## Maximum gap near the Fermi level and distance to the site's neighbours calculated for point defects in crystals that contain tin

For 8 point defects in crystals that contain tin, the maximum gap near the Fermi level and distance to the site's neighbours were obtained from PBEsol calculations in the unnamed plane-wave code and are collected in the following table.

```
crystal      crystal structure                            defect  max. gap near the Fermi level (eV)  mean distance to neighbours (Å)
ZnSnF6                     R-3        Ga-doped, cell of 32 atoms                                3.83                           1.9111
Ge2SnO6                     C2        Ta-doped, cell of 36 atoms                                2.65                           1.8489
CaSnO3                     R-3        Pb-doped, cell of 40 atoms                                2.60                           2.1910
ThSnI6                   P-31c        Sc-doped, cell of 32 atoms                                1.41                           2.8633
Ga4SiSnO10                Amm2                           3.33% N                                1.38                           1.9264
SnO2                    rutile                          12.5% Pd                                0.95                           2.0096
Sn3TeSe8                     –  P-doped, sheet, cell of 36 atoms                                0.42                           2.5730
Sn2Pb4Te5Se               P3m1        Ag-doped, cell of 36 atoms                                0.40                           3.0337
```

Crystals with a larger maximum gap near the Fermi level tend to have a smaller distance to the site's neighbours. A deviation is observed for Pb-doped CaSnO3 compared with Ga4SiSnO10 with 3.33% N. Its maximum gap near the Fermi level is larger (2.60 eV against 1.38 eV), but its distance to the site's neighbours (2.1910 Å) is larger than that of Ga4SiSnO10 with 3.33% N (1.9264 Å). Of all entries, Ag-doped Sn2Pb4Te5Se shows the largest distance to the site's neighbours (3.0337 Å) and Ta-doped Ge2SnO6 the smallest (1.8489 Å).